The table lists the density and mean nearest-neighbour distance of 9 crystals that contain selenium, as calculated with PET-MAD-S 1.6 in UPET. The mean atomic mass is given by the formula of each crystal and does not come from the calculations.

```
crystal                     mean atomic mass (u)  density (g/cm³)  mean nearest-neighbour distance (Å)
Y4AsPSe3 (P-6m2)                            77.6              4.6                                2.824
MgScSe2I (I-4m2)                            70.8              4.0                                2.671
Pb5Te4Se (C2/m)                            162.5              7.9                                3.196
Cd3SeS2 (P3m1)                              80.1              5.0                                2.568
Nb4P4SeS3 (C2)                              55.9              5.6                                2.479
Pb4SeS3 (Pm-3m)                            125.5              7.6                                3.017
TiPbSe3 (cubic perovskite)                  98.4              6.6                                2.702
Zn5Te3Se2 (R3m)                             86.8              5.5                                2.539
Ga2Se3 (Imm2)                               75.3              4.9                                2.386
```

Among these crystals, the density of Pb5Te4Se is the highest, at 7.9 g/cm³. That of MgScSe2I is the lowest, at 4.0 g/cm³. On the whole, a higher density goes together with a higher mean atomic mass in this table. An exception is found in Nb4P4SeS3 and Y4AsPSe3: although the density of Nb4P4SeS3 is higher (5.6 g/cm³ against 4.6 g/cm³), its mean atomic mass is lower than that of Y4AsPSe3 (55.9 u against 77.6 u). The heavier atoms of Y4AsPSe3 would by themselves raise its density. Its volume per atom, however, is 27.74 Å³, against 16.57 Å³ for Nb4P4SeS3, and this is what makes Y4AsPSe3 the less dense of the two. Averaged over the 3 crystals that contain lead, the density is 7.4 g/cm³. For the remaining crystals the mean is 4.9 g/cm³. Calculations of this kind do not show whether all of these crystals can be made, and some of them exist only on paper.